Calculations with LDA in VASP 6.6.1 give the lattice parameter b, volume per atom and band gap of 10 crystals of space group Amm2 that contain phosphorus. The table collects the results. The mean atomic mass is not a result of the calculations. It follows directly from the formula.

| crystal | b (Å) | volume per atom (Å³) | mean atomic mass (u) | band gap (eV) |
|---|---|---|---|---|
| GaB3P2N2 | 6.0739 | 10.1 | 24.0 | 0.000 |
| Al4P3N | 7.3486 | 17.2 | 26.9 | 0.000 |
| Al2Ga2P3N | 7.3681 | 17.3 | 37.5 | 0.000 |
| Ga4P3N | 7.3381 | 17.3 | 48.2 | 0.000 |
| Ga4AsP3 | 7.7084 | 20.2 | 55.8 | 1.195 |
| Al4AsP3 | 7.7681 | 20.7 | 34.5 | 1.178 |
| AlGa2InP4 | 7.7920 | 21.0 | 50.6 | 1.032 |
| In4P3N | 7.9671 | 22.1 | 70.8 | 0.000 |
| Ga3InAs2P2 | 7.9251 | 22.1 | 67.0 | 0.531 |
| In4AsP3 | 8.3215 | 25.5 | 78.4 | 0.294 |

Among these crystals, the lattice parameter b of In4AsP3 is largest, namely 8.3215 Å. That of GaB3P2N2 is smallest, namely 6.0739 Å. Crystals with a larger volume per atom tend to have a larger lattice parameter b as well. The rule is not strict.

Compare Ga4P3N and Al4P3N. The volume per atom of Ga4P3N is larger, at 17.3 Å³ against 17.2 Å³. Yet its lattice parameter b is smaller: 7.3381 Å against 7.3486 Å. In the series Al4AsP3 7.7681 Å, Ga4AsP3 7.7084 Å, In4AsP3 8.3215 Å, one element is replaced by the next one down its group. The lattice parameter b neither rises nor falls all the way. The mean lattice parameter b is 8.0014 Å among the 4 crystals that contain indium. It is 7.2675 Å among all other entries. It is usual for LDA to give band gaps smaller than the measured ones. We note that LDA usually underestimates volumes slightly. The densities are then slightly too high.